Computed maximum atomic spin moment and gap between filled and empty levels for a set of point defects in crystals that contain oxygen

This table contains 10 point defects in crystals that contain oxygen. For each, the maximum atomic spin moment and gap between filled and empty levels were calculated with PBE in SIESTA. The crystal structures were relaxed beforehand with PBEsol.

```
crystal    crystal structure                                              defect  max. spin moment of an atom (μB)  gap between filled and empty levels (eV)
Li2NbAsO6                 R3                          Mo-doped, cell of 40 atoms                             0.596                                      0.29
MgSiO3                  C2/m                                              25% Al                             0.499                                      0.03
LaSc2RuO6                 R3                           P-doped, cell of 40 atoms                             0.913                                      0.02
Sr2LaRuO6                R-3                        Sr vacancy, cell of 29 atoms                             1.650                                      0.00
Hf3TiO8                P-43m                        Hf vacancy, cell of 23 atoms                             0.507                                      0.00
Si3GeO8                  P-4          Si vacancy (site 1 of 2), cell of 23 atoms                             0.885                                      1.03
InGaZnO4                 R3m                          Hg-doped, cell of 28 atoms                             0.231                                      0.00
Na3VO4                 I-42m                         V vacancy, cell of 31 atoms                             0.261                                      0.79
Na2GeO3               Cmc2_1                          Ga-doped, cell of 36 atoms                             0.373                                      0.00
Hf2N2O                  C2/m  Hf vacancy (next to 4 N and 3 O), cell of 29 atoms                             0.624                                      0.32
```

The Sr vacancy in Sr2LaRuO6 shows the largest maximum atomic spin moment in the table, 1.650 μB. The smallest maximum atomic spin moment, 0.231 μB, belongs to Hg-doped InGaZnO4. The gap between filled and empty levels and the maximum atomic spin moment appear unrelated in these data.